We calculated the formation energy, volume per atom and density of 10 crystals that contain phosphorus with WC. The calculations were run in GPAW 26.7.0. The results are in the table. The mean atomic mass is fixed by the formula. The calculations do not change it.

```json
[
  {"crystal": "GaIn2Sb2P (Imm2)", "formation energy (eV/atom)": -0.0863, "volume per atom (Å³)": 29.3, "density (g/cm³)": 5.42, "mean atomic mass (u)": 96},
  {"crystal": "GePbP2 (I-42d)", "formation energy (eV/atom)": 0.1091, "volume per atom (Å³)": 23.0, "density (g/cm³)": 6.16, "mean atomic mass (u)": 85},
  {"crystal": "In4AsP3 (Amm2)", "formation energy (eV/atom)": -0.2109, "volume per atom (Å³)": 25.9, "density (g/cm³)": 5.02, "mean atomic mass (u)": 78},
  {"crystal": "Cu2AgPSe4 (I-42m)", "formation energy (eV/atom)": -0.1194, "volume per atom (Å³)": 21.4, "density (g/cm³)": 5.65, "mean atomic mass (u)": 73},
  {"crystal": "CsZn4P3 (P4/mmm)", "formation energy (eV/atom)": -0.3180, "volume per atom (Å³)": 20.7, "density (g/cm³)": 4.89, "mean atomic mass (u)": 61},
  {"crystal": "Ga3AsP2 (P3m1)", "formation energy (eV/atom)": -0.3528, "volume per atom (Å³)": 21.4, "density (g/cm³)": 4.48, "mean atomic mass (u)": 58},
  {"crystal": "Al3GaAs2P2 (P-4m2)", "formation energy (eV/atom)": -0.4669, "volume per atom (Å³)": 21.7, "density (g/cm³)": 3.47, "mean atomic mass (u)": 45},
  {"crystal": "Al3As2P (Cm)", "formation energy (eV/atom)": -0.5006, "volume per atom (Å³)": 22.1, "density (g/cm³)": 3.28, "mean atomic mass (u)": 44},
  {"crystal": "AlGaPN (I2_12_12_1)", "formation energy (eV/atom)": -0.6033, "volume per atom (Å³)": 15.2, "density (g/cm³)": 3.88, "mean atomic mass (u)": 35},
  {"crystal": "Mg3P2 (P-3m1)", "formation energy (eV/atom)": -0.6757, "volume per atom (Å³)": 19.3, "density (g/cm³)": 2.33, "mean atomic mass (u)": 27}
]
```

GaIn2Sb2P has the largest volume per atom in the table, at 29.3 Å³. AlGaPN has the smallest volume per atom, at 15.2 Å³. The volume per atom and the mean atomic mass tend to rise together. A crystal with a larger volume per atom usually has a higher mean atomic mass too. Compare Al3As2P with CsZn4P3. The volume per atom is larger for Al3As2P (22.1 Å³) than for CsZn4P3 (20.7 Å³). But the mean atomic mass of Al3As2P (44 u) is lower than that of CsZn4P3 (61 u).